The table lists the elastic constant C13, density and transverse speed of sound of 14 crystals that contain germanium. All values were calculated with PBEsol in VASP.

| crystal | structure | C13 (GPa) | density (g/cm³) | transverse speed of sound (km/s) |
|---|---|---|---|---|
| SrAg2Ge2 | I4/mmm | 58.0 | 7.15 | 2.3 |
| Sc2GeTe4 | I-4m2 | 12.6 | 5.71 | 2.3 |
| CdGeO3 | R-3 | 99.7 | 6.78 | 2.9 |
| SrPd2Ge2 | I4/mmm | 71.3 | 7.60 | 2.1 |
| NiPtGe | P4/nmm | 167.9 | 13.47 | 1.7 |
| CdGeAs2 | I-42d | 48.6 | 5.55 | 2.3 |
| MgHgGe2As4 | I-4 | 47.4 | 5.59 | 2.2 |
| HfGeO4 | P-42_1m | 155.9 | 8.02 | 3.8 |
| ZnGeN2 | I-42d | 146.1 | 6.10 | 4.0 |
| Si11Ge | P3m1 | 36.8 | 2.61 | 4.8 |
| Ge2Sn | I4_1/amd | 40.0 | 5.48 | 2.5 |
| Ge2TeSe | R3m | 28.5 | 6.09 | 2.3 |
| SiGe3Sn2 | P3m1 | 28.1 | 5.11 | 2.7 |
| ZnGeO3 | R-3c | 72.0 | 5.61 | 2.6 |

The elastic constant C13 ranges from 12.6 GPa for Sc2GeTe4 to 167.9 GPa for NiPtGe. In most cases, a higher elastic constant C13 goes with a higher density. Exceptions may occur. One exception is CdGeAs2 compared with Ge2TeSe: CdGeAs2 has the higher elastic constant C13 of the two (48.6 GPa against 28.5 GPa), yet its density is lower (5.55 g/cm³ against 6.09 g/cm³). A further exception is given by Ge2Sn and Sc2GeTe4. The elastic constant C13 of Ge2Sn is higher, 40.0 GPa compared with 12.6 GPa. Its density, however, is lower: 5.48 g/cm³ for Ge2Sn, 5.71 g/cm³ for Sc2GeTe4. The crystals that contain oxygen number 3. A mean elastic constant C13 of 109.2 GPa is found for them, against 62.3 GPa for the rest.